**Calculated band gap and lattice parameter a of crystals of space group I4/mcm that contain tellurium**

Listed below are the band gap and lattice parameter a of 8 crystals of space group I4/mcm that contain tellurium, each computed at the r2SCAN level with VASP 6.6.1.

| crystal | band gap (eV) | a (Å) |
|---|---|---|
| In4PbTe3 | 0.00 | 8.82 |
| KAlTe2 | 2.15 | 8.67 |
| AlTlTe2 | 0.97 | 8.65 |
| AlInTe2 | 0.16 | 8.62 |
| GaTlTe2 | 0.87 | 8.59 |
| NaInTe2 | 1.01 | 8.37 |
| GaHgTe2 | 0.00 | 8.29 |
| ZnPbTe2 | 0.20 | 8.02 |

With 8.82 Å, In4PbTe3 showed the largest lattice parameter a of all entries. At the other end, the lattice parameter a of ZnPbTe2 was 8.02 Å. In this set of crystals, the lattice parameter a varied without any apparent dependence on the band gap. The 3 crystals that contain aluminium had a mean lattice parameter a of 8.65 Å, compared with 8.42 Å for the remainder.